### Calculated elastic constant C11, elastic constant C44 and elastic constant C13 of crystals that contain tantalum

Calculations with PET-OMAD-S, run in UPET, supplied the elastic constant C11, elastic constant C44 and elastic constant C13 of the 9 crystals that contain tantalum collected in the table below. The mean atomic mass listed in the table is not a result of the calculations. It follows directly from the chemical formula.

| crystal | C11 (GPa) | mean atomic mass (u) | C44 (GPa) | C13 (GPa) |
|---|---|---|---|---|
| TaAu (P4/mmm) | 279.7 | 189.0 | 121.8 | 168.54 |
| Ta2NbCN2 (P3m1) | 510.5 | 82.5 | 161.7 | 163.64 |
| TaGaC2 (P6_3mc) | 279.4 | 68.7 | 42.8 | 99.38 |
| TaVC2 (P-6) | 386.4 | 64.0 | 114.1 | 148.97 |
| TaW3 (R-3m) | 398.9 | 183.1 | 97.9 | 196.97 |
| Ta2Nb4C3 (P-3m1) | 370.5 | 85.5 | 52.3 | 127.10 |
| TaZnSb2 (R3m) | 48.3 | 122.5 | 0.9 | 56.74 |
| Hf4Ta5VSi6 (P3) | 305.2 | 114.9 | 60.7 | 74.86 |
| ScTi6Ta (P-6m2) | 155.3 | 64.1 | 32.0 | 73.46 |

The highest elastic constant C44 in the table belongs to Ta2NbCN2, at 161.7 GPa, while TaZnSb2 sits at the other end with 0.9 GPa. In most cases, the crystals with the higher elastic constant C13 are also the ones with the higher elastic constant C44. The comparison between TaW3 and Ta2NbCN2 breaks the pattern. The elastic constant C13 is 196.97 GPa for TaW3 and 163.64 GPa for Ta2NbCN2, but the elastic constant C44 of TaW3, 97.9 GPa, is lower than the 161.7 GPa found for Ta2NbCN2.